### Results: net spin moments per atom outside the frozen 4f shells of crystals of space group C2/m that contain oxygen

In the table, 6 crystals of space group C2/m that contain oxygen are listed together with their net spin moments per atom outside the frozen 4f shells, obtained from r2SCAN calculations performed in VASP 6.6.1. Prior to these calculations, the structures had been relaxed using PBE+U. The mean atomic mass in the table is not a calculated result but follows from the chemical formula.

```
crystal       net moment per atom, without frozen 4f (μB)  mean atomic mass (u)
TbV7O12                                              0.70                 35.38
Sr2NdV3O8                                            0.42                 42.88
TbFeGe2O7                                            0.00                 42.91
Tm2Mn3Sb3O14                                         0.18                 49.63
BaHo2Ni2O7                                           0.17                 58.05
La2Tm2NiO7                                           0.00                 65.53
```

Sr2NdV3O8 and TbFeGe2O7 have nearly the same mean atomic mass (42.88 u and 42.91 u) but clearly different net spin moments per atom outside the frozen 4f shells (0.42 μB and 0.00 μB). The net spin moments per atom outside the frozen 4f shells roughly run against the mean atomic masses, with the smaller net spin moments per atom outside the frozen 4f shells found mostly among the crystals of higher mean atomic mass. This does not hold for BaHo2Ni2O7 compared with TbFeGe2O7. With a higher mean atomic mass, 58.05 u versus 42.91 u, BaHo2Ni2O7 nonetheless has a larger net spin moment per atom outside the frozen 4f shells, 0.17 μB versus 0.00 μB.